### Density, maximum zone-centre phonon frequency without LO shift and minimum optical phonon frequency of crystals of space group I4/mcm

Listed below are the density, maximum zone-centre phonon frequency without LO shift and minimum optical phonon frequency of 10 crystals of space group I4/mcm, as calculated with PET-OMat-S in UPET.

| crystal | density (g/cm³) | max. phonon at Γ, no LO shift (cm⁻¹) | min. optical phonon at Γ (cm⁻¹) |
|---|---|---|---|
| KGe2Br5 | 3.7 | 225.1 | -88 |
| CrCdF4 | 5.0 | 445.7 | 73 |
| Ti2Ni | 5.8 | 305.8 | 119 |
| BePbS2 | 5.9 | 477.2 | -58 |
| La3In4Cl | 6.6 | 185.9 | 52 |
| Zr2Fe | 7.0 | 216.7 | 83 |
| Zr2Ni | 7.2 | 205.9 | 103 |
| Zr2Rh | 7.8 | 205.8 | 73 |
| HgPbSe2 | 9.0 | 172.1 | -49 |
| Hf2Ni | 12.9 | 224.3 | 70 |

If you sort the crystals by density, the minimum optical phonon frequency does not rise or fall in any clear pattern. Of all crystals here, KGe2Br5 comes out with the lowest minimum optical phonon frequency, -88 cm⁻¹. At the other end is Ti2Ni, with 119 cm⁻¹. Going down the group in the series Ti2Ni 119 cm⁻¹, Zr2Ni 103 cm⁻¹, Hf2Ni 70 cm⁻¹, the minimum optical phonon frequency falls at every step. Averaged over the 3 crystals that contain nickel, the minimum optical phonon frequency is 97 cm⁻¹. For the remaining crystals the mean is 12 cm⁻¹.

The table follows the usual convention of printing imaginary phonon frequencies as negative numbers. Any such value means that this form of the structure is not stable.